**Crystals that contain oxygen and their calculated density, band gap and effective hole mass**

For 12 crystals that contain oxygen, the density, band gap and effective hole mass given here were obtained from WC calculations carried out with SIESTA 5.4.2.

| crystal | density (g/cm³) | band gap (eV) | hole mass (mₑ) |
|---|---|---|---|
| MgTiO3 (C2/m) | 3.79 | 2.780 | 2.1 |
| Sr3ZrTi2O9 (P-3m1) | 5.23 | 2.144 | 1.2 |
| Hf3GeO8 (Immm) | 8.65 | 1.969 | 1.8 |
| TaNbAg2O6 (R-3) | 8.09 | 1.383 | 1.9 |
| ScGaO3 (P3m1) | 4.98 | 2.523 | 0.9 |
| ZnCdSn2O6 (R3) | 6.91 | 0.982 | 2.4 |
| HfZn2SiO6 (R3) | 7.20 | 3.505 | 3.2 |
| BaLi2O2 (I4_1/amd) | 3.86 | 2.645 | 1.1 |
| MgCu2O4 (I4_1/a) | 5.29 | 0.503 | 2.8 |
| BaTiO3 (R3m) | 6.06 | 2.178 | 1.1 |
| SrLaGaO4 (I4mm) | 6.42 | 3.292 | 2.2 |
| GeO2 (rutile) | 5.97 | 0.898 | 1.3 |

At one end of the range stands HfZn2SiO6, whose band gap of 3.505 eV is the largest in the table, and at the other end MgCu2O4, with 0.503 eV. Within this set, knowing the density of a crystal says little about its band gap. Although the density of BaTiO3 (6.06 g/cm³) is almost equal to that of GeO2 (5.97 g/cm³), their band gaps differ markedly, at 2.178 eV and 0.898 eV. Some of the crystals considered here exist only on paper, and calculations of this kind cannot tell whether all of them can be made.